### Calculated volume per atom and formation energy of crystals of space group Pnma

Calculations with PBE+U, run in VASP, supplied the volume per atom and formation energy of the 11 crystals of space group Pnma collected in the table below.

```
crystal   volume per atom (Å³)  formation energy (eV/atom)
CoPO4                     11.7                      −2.082
DyCoO3                    10.5                      −2.657
FeSO4                     12.4                      −1.862
FeNiSiO4                  11.0                      −2.228
EuNiSb                    22.4                      −0.634
EuTlCo                    23.6                       0.111
LiEuIr                    20.6                      −0.091
GdCu5Pt                   15.4                      −0.261
GdAlRh                    19.7                      −0.848
SrVGeO4                   14.9                      −2.564
K2VO3F                    19.1                      −2.558
```

Broadly speaking, a larger volume per atom goes hand in hand with a higher formation energy in this table. The trend does not always hold. K2VO3F has a larger volume per atom than FeSO4 (19.1 Å³ against 12.4 Å³), yet its formation energy is lower: −2.558 eV/atom compared with −1.862 eV/atom. A second exception involves GdAlRh and GdCu5Pt: GdAlRh has the larger volume per atom, 19.7 Å³ against 15.4 Å³, yet its formation energy is lower, at −0.848 eV/atom compared with −0.261 eV/atom for GdCu5Pt. The volume per atom spans a range from 10.5 Å³ for DyCoO3 up to 23.6 Å³ for EuTlCo. Averaged over the 3 crystals that contain europium, the volume per atom comes to 22.2 Å³. The remaining crystals average 14.3 Å³.